Crystals that contain germanium: densities of states at the Fermi level

The table lists the densities of states at the Fermi level of 7 crystals that contain germanium, calculated with SCAN in VASP. The structures used here are those relaxed with PBEsol. The mean atomic mass is taken from the formula, not from any calculation.

```
crystal          DOS at the Fermi level (states/eV per atom)  mean atomic mass (u)
Si2GeC (R3m)                                             0.2                 35.20
VWSi3Ge (P4mm)                                           0.3                 65.28
WMoSi3Ge (P4mm)                                          0.1                 72.78
Si3Ge2Sn3 (R3m)                                          0.0                 73.21
RuWSi3Ge (P4mm)                                          0.4                 73.63
TaWSi3Ge (P4mm)                                          0.2                 86.95
GePb2C (R3m)                                             0.2                124.76
```

The density of states at the Fermi level and the mean atomic mass show no clear relation in this table. The density of states at the Fermi level averages 0.2 states/eV per atom among the 4 crystals that contain tungsten and 0.1 states/eV per atom among the others.